### Calculated formation energy, minimum direct gap and mean nearest-neighbour distance of crystals that contain barium

We report here the formation energy, minimum direct gap and mean nearest-neighbour distance of 16 crystals that contain barium, each calculated with PBE in VASP 6.6.1.

```
crystal        structure  formation energy (eV/atom)  minimum direct gap (eV)  mean nearest-neighbour distance (Å)
BaSrCaMgGe2O8       P3m1                     −2.4509                     3.62                                1.938
BaAl2SnO6           Imm2                     −2.3600                     0.98                                2.002
Ba3Nb2O8            R-3m                     −2.9618                     4.67                                2.037
BaHfMoO6           F-43m                     −2.7254                     1.39                                2.057
Ba2Ti2SO5           Pmm2                     −2.7081                     1.75                                2.111
BaSrMgTeO6         F-43m                     −2.2796                     1.96                                2.154
Ba2HfTiO6           P4mm                     −3.2364                     2.45                                2.159
Ba2Sr2RuMoO8        Amm2                     −2.3221                     0.56                                2.183
Ba2TaBiO6           I4/m                     −2.5389                     2.74                                2.208
BaCaYNbO6          F-43m                     −3.0215                     2.97                                2.214
BaCaYSbO6          F-43m                     −2.6001                     3.40                                2.215
BaTiTe2H2           Pmm2                     −0.6338                     0.28                                2.355
BaPbSO               R3m                     −1.4881                     1.92                                2.769
BaSrCd4As4         P-3m1                     −0.6390                     0.15                                2.870
Ba2NCl              R-3m                     −1.3131                     1.12                                2.957
Ba2NaLiSb2         P-62m                     −0.8754                     0.72                                3.297
```

Among the crystals listed, the largest minimum direct gap is found for Ba3Nb2O8, at 4.67 eV, while BaSrCd4As4 has the smallest, at 0.15 eV. Crystals with a larger minimum direct gap tend to have a lower formation energy. For BaSrCaMgGe2O8 and BaHfMoO6, the trend does not hold: the minimum direct gap is 3.62 eV for BaSrCaMgGe2O8 and 1.39 eV for BaHfMoO6, whereas the formation energy is −2.4509 eV/atom and −2.7254 eV/atom, respectively, so the formation energy of BaSrCaMgGe2O8 is higher. Averaged over the 12 crystals that contain oxygen, the minimum direct gap is 2.37 eV. The remaining ones average 0.57 eV.